PET-OMat-S+D3(BJ) calculations in UPET 0.3.1 supplied the change in volume per atom and distance to the site's neighbours of the 10 point defects in crystals that contain bromine in the following table.

```
crystal      crystal structure                                           defect  change in volume (%)  mean distance to neighbours (Å)
NiIBr                      R3m                       Cl-doped, cell of 24 atoms                -0.813                             2.47
BiSbSe2Br2              P2_1/m                       As-doped, cell of 24 atoms                -1.034                             2.72
NaBr                 rock salt                       Li-doped, cell of 32 atoms                -1.318                             2.83
BiBr3                    P-31m                                         8.33% Te                -0.490                             3.05
SnPb2I4Br2                P3m1                       Cl-doped, cell of 36 atoms                -0.452                             2.93
Rb3BrCl2                 P-6m2                        S-doped, cell of 24 atoms                -0.592                             3.34
Al2Se2BrCl                Pmm2  25% Sb, −1.2% biaxial strain in the (001) plane                 3.139                             2.68
Mg4AsBr3Cl2              P-62m                                           25% Cu                -2.316                             2.57
PdBr2                     C2/c                                         4.17% Te                -0.238                             2.52
LaCeBr6                    P-6                                          16.7% S                -6.154                             3.32
```

Whether the change in volume per atom is high or low tells little about the distance to the site's neighbours of these crystals. Al2Se2BrCl with 25% Sb shows the largest change in volume per atom in the table (3.139 %), LaCeBr6 with 16.7% S the smallest (-6.154 %).